The table below lists the mean nearest-neighbour distance and band gap of 8 single layers that contain selenium, which I calculated with rev-vdW-DF2 in CP2K.

| crystal | mean nearest-neighbour distance (Å) | band gap (eV) |
|---|---|---|
| ReMoSe4 | 2.53 | 0.00 |
| TaMoTe3Se | 2.68 | 0.00 |
| TiSeS | 2.47 | 0.00 |
| TiSn2Se3S3 | 2.55 | 0.00 |
| NbSe2 | 2.63 | 0.00 |
| TaMoSe4 | 2.58 | 0.00 |
| TiReSe4 | 2.53 | 0.00 |
| TiSn2Se5S | 2.63 | 0.00 |

Of all entries, TaMoTe3Se comes out with the largest mean nearest-neighbour distance (2.68 Å). The smallest mean nearest-neighbour distance is that of TiSeS, at 2.47 Å. The mean nearest-neighbour distance and the band gap do not appear to be related in any clear way here.